**Worked example: net spin moment per atom, mean nearest-neighbour distance and band gap for crystals of space group P4_2/mnm that contain oxygen**

The table lists 7 crystals of space group P4_2/mnm that contain oxygen together with their net spin moment per atom, mean nearest-neighbour distance and band gap. All values were calculated with r2SCAN in VASP.

```
crystal  net moment per atom (μB)  mean nearest-neighbour distance (Å)  band gap (eV)
Fe2TeO6                       1.1                                 1.94           0.46
Ta2CuO6                       0.1                                 1.99           0.29
Ta2FeO6                       0.4                                 1.99           0.69
CrO2                          0.7                                 1.89           0.00
Ta2CoO6                       0.3                                 1.99           1.58
Ta2NiO6                       0.2                                 1.99           2.35
VO2                           0.3                                 1.90           0.00
```

We now average the band gap over two groups. For the 4 crystals that contain tantalum, the mean is 1.23 eV. For all others it is 0.15 eV. There is a general trend between the mean nearest-neighbour distance and the band gap. It is not strict, but a larger mean nearest-neighbour distance mostly means a larger band gap. Ta2CuO6 and Fe2TeO6 run against this tendency. Although Ta2CuO6 has the larger mean nearest-neighbour distance (1.99 Å, compared with 1.94 Å for Fe2TeO6), its band gap of 0.29 eV is smaller than the 0.46 eV of Fe2TeO6.